## Crystals of space group I-42m, with calculated effective electron mass, band gap, mean nearest-neighbour distance and effective hole mass

The table below lists effective electron mass, band gap, mean nearest-neighbour distance and effective hole mass for 12 crystals of space group I-42m, calculated with LDA in GPAW.

| crystal | electron mass (mₑ) | band gap (eV) | mean nearest-neighbour distance (Å) | hole mass (mₑ) |
|---|---|---|---|---|
| LaYGa2O6 | 0.81 | 3.6 | 2.04 | 0.979 |
| YScAl2O6 | 1.03 | 3.0 | 1.92 | 1.032 |
| Na2SrGeS4 | 0.49 | 2.3 | 2.42 | 1.172 |
| Rb2AlInSe4 | 0.23 | 2.1 | 2.67 | 0.553 |
| MgCu2SiS4 | 0.24 | 1.7 | 2.20 | 0.591 |
| Li2ZnSnS4 | 0.24 | 1.7 | 2.33 | 0.533 |
| Zn2GaAgS4 | 0.15 | 1.5 | 2.31 | 0.530 |
| Al4AsP3 | 0.30 | 1.3 | 2.36 | 0.317 |
| ScGaCu2S4 | 0.78 | 1.0 | 2.28 | 1.083 |
| Ga3AlAs4 | 0.05 | 0.8 | 2.44 | 0.118 |
| Al4GeSb2Se | 0.12 | 0.7 | 2.50 | 0.201 |
| Na4MgZn3As4 | 0.06 | 0.5 | 2.68 | 0.148 |

Of all entries, Na4MgZn3As4 has the largest mean nearest-neighbour distance (2.68 Å) and YScAl2O6 the smallest (1.92 Å). A larger mean nearest-neighbour distance mostly goes together with a smaller effective electron mass in this table.

Compared with Zn2GaAgS4, Na2SrGeS4 has a larger mean nearest-neighbour distance, 2.42 Å against 2.31 Å. Its effective electron mass, however, is larger: 0.49 mₑ against 0.15 mₑ. The tendency is broken by Rb2AlInSe4 and Ga3AlAs4 as well. The mean nearest-neighbour distance is larger for Rb2AlInSe4 (2.67 Å) than for Ga3AlAs4 (2.44 Å), while the effective electron mass of Rb2AlInSe4 (0.23 mₑ) is larger than the effective electron mass of Ga3AlAs4 (0.05 mₑ). Although Na2SrGeS4 and Ga3AlAs4 are close in mean nearest-neighbour distance, at 2.42 Å and 2.44 Å, their effective electron mass is 0.49 mₑ and 0.05 mₑ respectively.